Crystals of space group P4/mmm, density, formation energy and volume per atom from calculation

Listed are 9 crystals of space group P4/mmm with their density, formation energy and volume per atom, as calculated with PBEsol in Quantum ESPRESSO. Unlike the other quantities, the mean atomic mass is taken from the formula rather than calculated.

| crystal | density (g/cm³) | formation energy (eV/atom) | mean atomic mass (u) | volume per atom (Å³) |
|---|---|---|---|---|
| SrSc2TiO6 | 4.33 | −2.63 | 32 | 12.339 |
| K2TiWO6 | 5.61 | −2.44 | 41 | 12.018 |
| Ti2AlRh | 6.33 | −0.58 | 56 | 14.799 |
| NaZn4As3 | 5.25 | −0.18 | 64 | 20.135 |
| Ba2HfNbO6 | 7.64 | −3.19 | 64 | 13.961 |
| La2GePbO6 | 7.65 | −1.95 | 65 | 14.185 |
| Ti2ZnPd | 7.35 | −0.36 | 67 | 15.103 |
| GePb3S4 | 7.07 | −0.45 | 103 | 24.161 |
| CdHgTeSe | 8.70 | −0.20 | 130 | 24.804 |

Crystals with a higher formation energy generally have a larger volume per atom. The tendency does not hold for K2TiWO6 and Ba2HfNbO6: the formation energy of K2TiWO6 is higher (−2.44 eV/atom against −3.19 eV/atom), while its volume per atom is smaller (12.018 Å³ against 13.961 Å³).